The values in the table come from PET-OMAD-S calculations in UPET 0.3.1 and give the mean nearest-neighbour distance, elastic constant C12 and longitudinal speed of sound of 10 crystals of four elements. The mean atomic mass is given by the formula and is not a calculated result.

| crystal | structure | mean atomic mass (u) | mean nearest-neighbour distance (Å) | C12 (GPa) | longitudinal speed of sound (km/s) |
|---|---|---|---|---|---|
| Zr2HfCN2 | I4/mmm | 66.83 | 2.275 | 191 | 6.8 |
| Zn3BeSeS3 | P3m1 | 47.54 | 2.250 | 55 | 5.4 |
| TiAlWC | P-6m2 | 67.67 | 2.269 | 100 | 6.1 |
| Mg2GaAgTe4 | I-42m | 92.08 | 2.689 | 33 | 3.5 |
| In3CuSb2S2 | P-4m2 | 89.46 | 2.564 | 33 | 3.8 |
| Si3Ge3PbC | P3m1 | 65.17 | 2.250 | 49 | 5.1 |
| MgCd3TeSe3 | P3m1 | 90.76 | 2.636 | 40 | 3.5 |
| ZrTaWC3 | P3m1 | 82.01 | 2.217 | 174 | 6.5 |
| Cd2HgTeS2 | P3m1 | 102.86 | 2.573 | 40 | 3.4 |
| TaWMoP3 | P-6 | 92.28 | 2.458 | 132 | 5.9 |

The 4 crystals that contain carbon have a mean elastic constant C12 of 128 GPa, the others a mean of 56 GPa. The table shows a general tendency for the longitudinal speed of sound to increase along with the elastic constant C12, although not in every case. Cd2HgTeS2 and In3CuSb2S2 go against this tendency: Cd2HgTeS2 has the higher elastic constant C12 (40 GPa against 33 GPa), yet its longitudinal speed of sound is lower (3.4 km/s against 3.8 km/s).